# On the formation energy and mean nearest-neighbour distance of crystals that contain titanium

Listed below are the formation energy and mean nearest-neighbour distance of 12 crystals that contain titanium, each of them calculated at the AM05 level with SIESTA.

| crystal | structure | formation energy (eV/atom) | mean nearest-neighbour distance (Å) |
|---|---|---|---|
| TiTe | NiAs type | -0.6297 | 2.778 |
| Ti3V3Si2C4 | P3m1 | -0.7834 | 2.146 |
| Ti3Nb3Si2C4 | P3m1 | -0.8080 | 2.231 |
| Ti3Ta3Si2C4 | P3m1 | -0.8124 | 2.229 |
| Ca2TiSnO6 | Fm-3m | -2.6135 | 2.109 |
| KLaTi2O6 | Amm2 | -3.1505 | 2.075 |
| TiTa3N2 | P3m1 | -1.1998 | 2.135 |
| Ti2Ni | antifluorite | 0.1351 | 2.492 |
| TiNb2CoCu6 | P4mm | 0.0349 | 2.482 |
| MgTi2O5 | Pmmn | -3.0182 | 1.854 |
| HfTi2NbN4 | P2/m | -1.8874 | 2.145 |
| TiNi8Si6Ge | R3 | -0.5387 | 2.344 |

Of all the crystals listed, Ti2Ni shows the highest formation energy (0.1351 eV/atom), while the lowest formation energy belongs to KLaTi2O6 (-3.1505 eV/atom). There is a general tendency for the formation energy to increase along with the mean nearest-neighbour distance: a larger mean nearest-neighbour distance usually goes together with a higher formation energy. An exception can be seen in TiTe compared with TiNb2CoCu6, since TiTe has a larger mean nearest-neighbour distance (2.778 Å as opposed to 2.482 Å) but a lower formation energy (-0.6297 eV/atom as opposed to 0.0349 eV/atom).

Calculations like these leave open whether all of the crystals can be produced, and a number of them have so far existed only on paper.